# A look at point defects in crystals that contain titanium through their gap between filled and empty levels and maximum atomic spin moment

What follows is a table of 8 point defects in crystals that contain titanium. For each, the gap between filled and empty levels and maximum atomic spin moment come from calculations with LDA, carried out in CP2K 2026.2. The atomic positions and cell shapes come from an earlier relaxation with PBE, a different method from the one used for the values themselves.

| crystal | crystal structure | defect | gap between filled and empty levels (eV) | max. spin moment of an atom (μB) |
|---|---|---|---|---|
| TiO2 | Pnnm | 12.5% H, −1.5% biaxial strain in the (100) plane | 0.00 | 0.4 |
| ZrTiO4 | I-4m2 | Zr vacancy, cell of 29 atoms | 0.12 | 1.2 |
| TiSn3O8 | C222 | F interstitial, cell of 37 atoms | 0.60 | 0.7 |
| PbTiO3 | P4mm | In-doped, cell of 30 atoms | 0.02 | 0.7 |
| Mg2TiGeO6 | R3 | Bi-doped, cell of 40 atoms | 0.10 | 0.2 |
| TiHgN2 | P3m1 | Si-doped, cell of 36 atoms | 0.00 | 0.3 |
| MgTi2MnO6 | R3 | Ti-on-Mn antisite, cell of 40 atoms | 0.00 | 4.6 |
| Ti4Bi2O11 | C2/m | Si-doped, cell of 34 atoms | 0.63 | 0.7 |

The maximum atomic spin moment ranges from 0.2 μB for Bi-doped Mg2TiGeO6 up to 4.6 μB for the Ti-on-Mn antisite in MgTi2MnO6. Knowing the gap between filled and empty levels of a crystal here tells us little about its maximum atomic spin moment.